A table of maximum shift of a host atom and outward shift of the neighbours for point defects in crystals that contain indium

What follows is a table of 14 point defects in crystals that contain indium together with their maximum shift of a host atom and outward shift of the neighbours. The values are not measured but calculated, using PET-OMat-S as implemented in UPET.

```
crystal      crystal structure                                                                defect  max. shift of a host atom (Å)  mean outward shift of neighbours (Å)
InN                     I4/mmm  N vacancy, −2.4% biaxial strain in the (001) plane, cell of 31 atoms                          0.079                                   0.0
Al3InSbAs2P               Amm2                                    Sb-on-P antisite, cell of 32 atoms                          0.282                                   0.2
Sc5InN6                  P-3m1                            Sc vacancy (site 3 of 3), cell of 47 atoms                          0.126                                   0.1
In5As2P3                  Imm2                             P vacancy (site 1 of 2), cell of 29 atoms                          0.262                                  −0.1
Ga3InAsP3                 P3m1            As-on-Ga antisite (next to 3 As and 1 P), cell of 32 atoms                          0.124                                   0.1
InB2N3                       –                                    N vacancy, sheet, cell of 23 atoms                          0.568                                   0.3
Cr4InAgSe8               F-43m                                   Ag-on-Cr antisite, cell of 28 atoms                          0.224                                   0.1
Al2In5P5N2                Imm2                             P vacancy (site 5 of 5), cell of 27 atoms                          0.275                                  −0.2
GaIn3N4                  P-43m                                   Ga-on-In antisite, cell of 32 atoms                          0.159                                  −0.2
In4SbAs3                 P-43m                                          As vacancy, cell of 31 atoms                          0.561                                  −0.3
MgAlInO4                   R3m                                   Mg-on-Al antisite, cell of 28 atoms                          0.133                                   0.1
AgInTe2                   R-3m                                   Te-on-In antisite, cell of 28 atoms                          0.061                                   0.1
InAlSb2                   P3m1           Al-on-Sb antisite (next to 1 Al and 3 In), cell of 36 atoms                          0.191                                  −0.1
GaInAsP                   P3m1            In-on-Ga antisite (next to 1 As and 3 P), cell of 32 atoms                          0.154                                   0.1
```

The largest maximum shift of a host atom in the table belongs to the N vacancy in InB2N3 and the smallest to the Te-on-In antisite in AgInTe2, the two values being 0.568 Å and 0.061 Å. In this table the outward shift of the neighbours does not follow the maximum shift of a host atom in any evident manner. A mean maximum shift of a host atom of 0.345 Å is found for the 3 crystals that contain antimony, and of 0.197 Å for the rest. With respect to maximum shift of a host atom, the N vacancy in InB2N3 and the As vacancy in In4SbAs3 are almost alike, at 0.568 Å and 0.561 Å, yet the outward shift of the neighbours is 0.3 Å for the one and −0.3 Å for the other.